Calculations with rev-vdW-DF2 in VASP give the density of states near the Fermi level, density and mean nearest-neighbour distance of the 8 crystals of four elements collected in the table.

```json
[
  {"crystal": "ZrReTe2S2", "structure": "P-6m2", "DOS within 0.2 eV of the Fermi level (states/eV per atom)": 0.96, "density (g/cm³)": 7.3, "mean nearest-neighbour distance (Å)": 2.682},
  {"crystal": "ReWSe2S2", "structure": "P3m1", "DOS within 0.2 eV of the Fermi level (states/eV per atom)": 0.53, "density (g/cm³)": 8.6, "mean nearest-neighbour distance (Å)": 2.453},
  {"crystal": "NbCr2WN2", "structure": "P4mm", "DOS within 0.2 eV of the Fermi level (states/eV per atom)": 0.39, "density (g/cm³)": 10.4, "mean nearest-neighbour distance (Å)": 2.069},
  {"crystal": "TiVSi2Ge2", "structure": "F222", "DOS within 0.2 eV of the Fermi level (states/eV per atom)": 0.38, "density (g/cm³)": 5.8, "mean nearest-neighbour distance (Å)": 2.559},
  {"crystal": "GePbSbAs", "structure": "R3m", "DOS within 0.2 eV of the Fermi level (states/eV per atom)": 0.35, "density (g/cm³)": 7.0, "mean nearest-neighbour distance (Å)": 2.643},
  {"crystal": "VInGeC", "structure": "R3m", "DOS within 0.2 eV of the Fermi level (states/eV per atom)": 0.34, "density (g/cm³)": 6.6, "mean nearest-neighbour distance (Å)": 2.317},
  {"crystal": "CdSnTeSe", "structure": "Pm", "DOS within 0.2 eV of the Fermi level (states/eV per atom)": 0.20, "density (g/cm³)": 6.5, "mean nearest-neighbour distance (Å)": 2.902},
  {"crystal": "Al2B2AsN3", "structure": "P3m1", "DOS within 0.2 eV of the Fermi level (states/eV per atom)": 0.08, "density (g/cm³)": 3.8, "mean nearest-neighbour distance (Å)": 1.762}
]
```

The density of states near the Fermi level ranges from 0.08 states/eV per atom for Al2B2AsN3 to 0.96 states/eV per atom for ZrReTe2S2. As a rule, though not always, the crystals whose density is higher are also those whose density of states near the Fermi level is higher. Not every pair fits, however. For NbCr2WN2 and ZrReTe2S2 the density is 10.4 g/cm³ and 7.3 g/cm³, and the density of states near the Fermi level is 0.39 states/eV per atom and 0.96 states/eV per atom, so the higher density here goes with the lower density of states near the Fermi level.